For 13 crystals that contain zinc, the table shows the Debye temperature, maximum zone-centre phonon frequency without LO shift, shear modulus and bulk modulus. These were obtained from PET-MAD-S 1.6 calculations in UPET. These results say nothing about whether each crystal can be made. Some have so far only been described on paper.

```
crystal       structure  elastic Debye temperature (K)  max. phonon at Γ, no LO shift (cm⁻¹)  shear modulus (GPa)  bulk modulus (GPa)
ZnGaCuSb2          Pmmm                         154.20                                   202                11.06               61.57
Zn5Te4Se             Cm                         235.23                                   205                25.43               48.89
ScZn4            I4/mmm                         283.44                                   275                29.15               78.67
Mg3Zn5Te8            Pm                         207.69                                   286                18.40               41.65
MgZn3Se4          I-42m                         273.95                                   299                26.34               57.13
Mg3ZnTe3Se          R3m                         204.95                                   305                15.01               40.37
Zn2Pb2SbAsP2         P1                         229.59                                   326                26.71               54.98
Zn2CdHgS4            Cm                         235.22                                   326                20.75               63.47
Zn3CdSeS3            Cm                         284.66                                   328                26.17               67.02
K2ZnSiSe4           I-4                         198.02                                   411                11.77               28.33
ZnAlInTe2S2          C2                         236.46                                   425                21.05               37.87
ZnPdP4               Pc                         425.78                                   473                52.54               96.50
Zn2BeS3            Imm2                         439.12                                   550                44.00               80.73
```

In most cases, a higher Debye temperature goes with a higher bulk modulus. ZnAlInTe2S2 and ZnGaCuSb2 go against this tendency. The Debye temperature of ZnAlInTe2S2 is higher, 236.46 K against 154.20 K. Yet its bulk modulus is lower, 37.87 GPa against 61.57 GPa. Among the crystals, 4 contain tellurium. Their mean bulk modulus is 42.20 GPa, against 65.38 GPa for the rest. The bulk modulus of ZnPdP4 is 96.50 GPa, the highest in the table. The bulk modulus of K2ZnSiSe4 is 28.33 GPa, the lowest.